## Point defects in crystals that contain mercury: change in volume per atom, density of states near the Fermi level and distance to the site's neighbours

The table below lists the change in volume per atom, density of states near the Fermi level and distance to the site's neighbours of 18 point defects in crystals that contain mercury. I calculated all values with PBEsol in VASP.

```
crystal,crystal structure,defect,change in volume (%),DOS within 0.4 eV of the Fermi level (states/eV per atom),mean distance to neighbours (Å)
ZrHg3,Cu3Au type,"Zn-doped, cell of 32 atoms",-0.178,0.66,3.086
CaHg,CsCl type,"Al-doped, cell of 32 atoms",-0.112,0.59,3.234
CaHfCu7Hg3,Pm,14.3% Ag,3.445,0.48,2.780
InHg,R-3m,"Sn-doped, +2.4% biaxial strain in the (0001) plane, cell of 32 atoms",-0.288,0.43,3.025
Rb2Hg7,P-3m1,25% Ba,-1.491,0.42,3.828
LiHg,CsCl type,"Zr-doped, cell of 32 atoms",2.063,0.38,2.915
BaHgPb,C2/m,12.5% Sr,-0.879,0.35,3.820
Mg2Hg,Pnma,"Al-doped, cell of 24 atoms",0.041,0.35,2.989
TaHg3,Cu3Au type,4.17% Pb,0.713,0.34,3.057
Hg2Pt,P4/mmm,"Ag-doped, cell of 24 atoms",0.514,0.32,2.831
HgPd,P4/mmm,"Cd-doped, cell of 32 atoms",-0.198,0.30,2.891
Ag3Hg,Cu3Au type,"Al-doped, cell of 32 atoms",-0.862,0.27,2.857
Hg4Pt,Im-3m,"Ni-doped, cell of 25 atoms",-1.848,0.21,2.619
Hg2TeS,R3m,"As-doped, cell of 28 atoms",-1.891,0.18,2.552
Na2HgSn,F-43m,"Au-doped, cell of 32 atoms",-1.557,0.17,3.028
Ba2CuHgO4,P4/mmm,"La-doped, cell of 32 atoms",-1.144,0.17,2.579
Hg2AsI,R3m,"Ge-doped, cell of 28 atoms",-0.036,0.12,2.563
Mg2ZnHgO4,Pmmm,"25% Sb, +1% biaxial strain in the (100) plane",5.525,0.10,2.383
```

Of all entries, Zn-doped ZrHg3 has the highest density of states near the Fermi level, at 0.66 states/eV per atom, and Mg2ZnHgO4 with 25% Sb the lowest, at 0.10 states/eV per atom. A higher density of states near the Fermi level tends to come with a larger distance to the site's neighbours here, although the pattern is not strict. Not every pair fits. The distance to the site's neighbours of CaHfCu7Hg3 with 14.3% Ag is smaller than that of Au-doped Na2HgSn (2.780 Å against 3.028 Å), although the density of states near the Fermi level of CaHfCu7Hg3 with 14.3% Ag is higher (0.48 states/eV per atom against 0.17 states/eV per atom). Sn-doped InHg and BaHgPb with 12.5% Sr do not follow the tendency either: Sn-doped InHg has the higher density of states near the Fermi level (0.43 states/eV per atom against 0.35 states/eV per atom), yet its distance to the site's neighbours is smaller (3.025 Å against 3.820 Å).